### Table of minimum direct gaps: crystals that contain chlorine

For 6 crystals that contain chlorine, minimum direct gaps were calculated with G0W0@PBEsol, using VASP 6.6.1. The table gives the results. The crystal structures were relaxed beforehand with PBEsol. Unlike the other columns, the mean atomic mass needs no calculation. The formula fixes it.

```json
[
  {"crystal": "Ca3BiCl3", "structure": "Pm-3m", "minimum direct gap (eV)": 3.294, "mean atomic mass (u)": 62},
  {"crystal": "RbKTiCl6", "structure": "F-43m", "minimum direct gap (eV)": 4.713, "mean atomic mass (u)": 43},
  {"crystal": "NaCl", "structure": "rock salt", "minimum direct gap (eV)": 7.998, "mean atomic mass (u)": 29},
  {"crystal": "Cu3TeS3Cl", "structure": "R3m", "minimum direct gap (eV)": 1.279, "mean atomic mass (u)": 56},
  {"crystal": "SrClF", "structure": "P4/nmm", "minimum direct gap (eV)": 8.626, "mean atomic mass (u)": 47},
  {"crystal": "CuCl", "structure": "rock salt", "minimum direct gap (eV)": 2.912, "mean atomic mass (u)": 49}
]
```

The minimum direct gap ranges from 1.279 eV for Cu3TeS3Cl to 8.626 eV for SrClF. Mostly, the mean atomic mass is lower in crystals whose minimum direct gap is larger. Against the trend, Ca3BiCl3 has a larger minimum direct gap than Cu3TeS3Cl, 3.294 eV against 1.279 eV, and a mean atomic mass that is higher, 62 u against 56 u.